Values of bulk modulus, volume per atom and density for a set of crystals that contain silicon

This section reports bulk modulus, volume per atom and density of 11 crystals that contain silicon, computed with LDA in the unnamed plane-wave code. Unlike the other columns, the mean atomic mass needs no calculation. The formula gives it.

| crystal | structure | bulk modulus (GPa) | volume per atom (Å³) | mean atomic mass (u) | density (g/cm³) |
|---|---|---|---|---|---|
| SiO2 | P4_12_12 | 11 | 14.1 | 20 | 2.4 |
| TiSi | Cmmm | 147 | 13.8 | 38 | 4.6 |
| TiSi2 | Cmcm | 144 | 13.6 | 35 | 4.2 |
| SiSe2 | Ibam | 13 | 25.9 | 62 | 4.0 |
| SiO2 | I-42d | 20 | 14.7 | 20 | 2.3 |
| NiSi2 | fluorite | 167 | 12.8 | 38 | 5.0 |
| ZrSi2 | Cmcm | 138 | 16.0 | 49 | 5.1 |
| CoSi2 | fluorite | 203 | 12.2 | 38 | 5.2 |
| TiSi2 | Fddd | 158 | 13.5 | 35 | 4.3 |
| NiSi | P2_13 | 213 | 10.9 | 43 | 6.6 |
| SiO2 | Fd-3m | 157 | 16.7 | 20 | 2.0 |

For SiSe2 the volume per atom is 25.9 Å³. No crystal in the table goes above that. For NiSi it is 10.9 Å³, and none goes below. A rough rule holds in this set. A higher bulk modulus tends to come with a smaller volume per atom. Treat it as a tendency only. The trend does not hold for every pair. Compare SiO2 (Fd-3m) with SiO2 (P4_12_12). The bulk modulus of SiO2 (Fd-3m) is 157 GPa, that of SiO2 (P4_12_12) is 11 GPa. But the volume per atom of SiO2 (Fd-3m) is larger, at 16.7 Å³ against 14.1 Å³.